Calculated values of volume per atom, shear modulus, elastic constant C12 and density for 7 crystals that contain titanium are given below. All runs used RPBE in SIESTA.

```
crystal	structure	volume per atom (Å³)	shear modulus (GPa)	C12 (GPa)	density (g/cm³)
TiMoN2	P-3m1	10.1	203.3	164.17	7.091
TiC	P6_3/mmc	12.4	78.1	190.03	4.018
SrTiO3	cubic perovskite	12.5	103.1	85.02	4.885
TiC	zinc blende	13.5	40.9	146.94	3.688
TiAlRu2	Heusler	14.4	91.9	136.08	7.991
TiCdSO2	P4/mmm	15.3	59.2	109.65	4.866
TiNbCl6	Fm-3m	28.7	25.7	17.32	2.555
```

The elastic constant C12 was highest for TiC (P6_3/mmc) (190.03 GPa) and lowest for TiNbCl6 (17.32 GPa). In most cases, a crystal with a higher elastic constant C12 showed a smaller volume per atom. One case ran the other way: TiAlRu2, with the higher elastic constant C12 (136.08 GPa against 85.02 GPa for SrTiO3), had a volume per atom of 14.4 Å³, larger than the 12.5 Å³ of SrTiO3. Volumes from RPBE tend to be slightly larger than measured ones. The densities were therefore expected to be slightly low.